### Worked example with crystals that contain nitrogen and their electronic permittivity and phonon-limited electron mobility at 300 K

We calculated the electronic permittivity and phonon-limited electron mobility at 300 K for 11 crystals that contain nitrogen and collected the results in the table below. The method was PBEsol, and the program was Quantum ESPRESSO 7.5. For the mobility, the bands were fitted to HSE06 in VASP, and the electron–phonon couplings come from a GGA in Quantum ESPRESSO.

| crystal | electronic relative permittivity | electron mobility at 300 K (cm²/(V s)) |
|---|---|---|
| ScAl2InN4 (R-3m) | 7.6 | 212.0 |
| AlB3N4 (P-43m) | 4.7 | 745.6 |
| ScInN2 (R3m) | 7.1 | 761.9 |
| ScAlInN3 (P3m1) | 8.2 | 179.8 |
| B3PN2 (I-4m2) | 8.0 | 492.5 |
| Al2InN3 (P-3m1) | 6.6 | 475.7 |
| ScAl2GaN4 (P-42m) | 5.7 | 445.8 |
| BN (zinc blende) | 4.6 | 1140.5 |
| Sc2InN3 (P-3m1) | 9.5 | 193.6 |
| YScInN3 (P3m1) | 9.4 | 173.8 |
| YScGaN3 (P3m1) | 9.8 | 303.4 |

The highest electronic permittivity in the table belonged to YScGaN3, with 9.8, and the lowest to BN, with 4.6. Next we compared the electronic permittivity with the phonon-limited electron mobility at 300 K. Crystals with a higher electronic permittivity mostly had a lower phonon-limited electron mobility at 300 K, though not in every case.

Not all crystals followed this. Compared with ScAlInN3, YScGaN3 had a higher electronic permittivity, 9.8 against 8.2, and still a higher phonon-limited electron mobility at 300 K, 303.4 cm²/(V s) against 179.8 cm²/(V s). It was also useful to average by group. For the 3 crystals that contain boron, the mean electronic permittivity came to 5.8, compared with 8.0 for the remaining crystals. These results did not show whether each of the crystals can be made in practice, and some of them exist only on paper.